For each of 8 point defects in crystals that contain cobalt the table gives outward shift of the neighbours, gap between filled and empty levels and maximum atomic spin moment from PBE calculations run in the unnamed plane-wave code.

```
crystal     crystal structure                                     defect  mean outward shift of neighbours (Å)  gap between filled and empty levels (eV)  max. spin moment of an atom (μB)
ZrCoBi           half-Heusler        Bi-on-Zr antisite, cell of 48 atoms                                  0.04                                     0.044                               0.2
MgCo2O4                spinel               Co vacancy, cell of 27 atoms                                  0.21                                     0.127                               0.4
TiCoSb           half-Heusler               Ti vacancy, cell of 23 atoms                                  0.02                                     0.000                               0.5
MgCoO2                 Pmn2_1        Co-on-Mg antisite, cell of 32 atoms                                  0.00                                     0.306                               2.4
NaCo5O3F5                  Cm  O vacancy (site 3 of 3), cell of 27 atoms                                 −0.10                                     0.000                               2.5
CoCO3                    R-3c                O vacancy, cell of 39 atoms                                 −0.21                                     0.366                               2.5
Cs2CoNiCl6              P-3m1               Cl vacancy, cell of 29 atoms                                  0.17                                     0.068                               2.5
Ba2CoH6O6              P2_1/c  H vacancy (site 3 of 3), cell of 29 atoms                                  0.18                                     0.145                               2.6
```

No consistent trend links maximum atomic spin moment and outward shift of the neighbours in these data.